The following table summarizes calculated band gaps for 9 crystals of space group Cm. The calculations employed LDA as implemented in CP2K. All calculations were performed on structures previously relaxed at the PBE level. Values of the mean atomic mass follow from the formula of each crystal and are not calculation results.

```
crystal	mean atomic mass (u)	band gap (eV)
GaInAs2	83.60	0.000
FeCoNi4B6	34.53	0.000
GeSn2Te2Se	107.37	0.373
ScB2N3	18.10	0.267
AlB6Sb7	67.44	0.251
Mg10AlIn3	43.89	0.000
Si11Sn	35.64	0.282
Al6SbAs4P	51.19	1.297
Ga7Sb3P4	69.80	0.000
```

Within this table, no clear relation between the mean atomic mass and the band gap is apparent. The 3 crystals that contain antimony have a mean band gap of 0.516 eV, compared with 0.154 eV for the remaining entries.

With LDA, calculated band gaps typically fall below those obtained experimentally.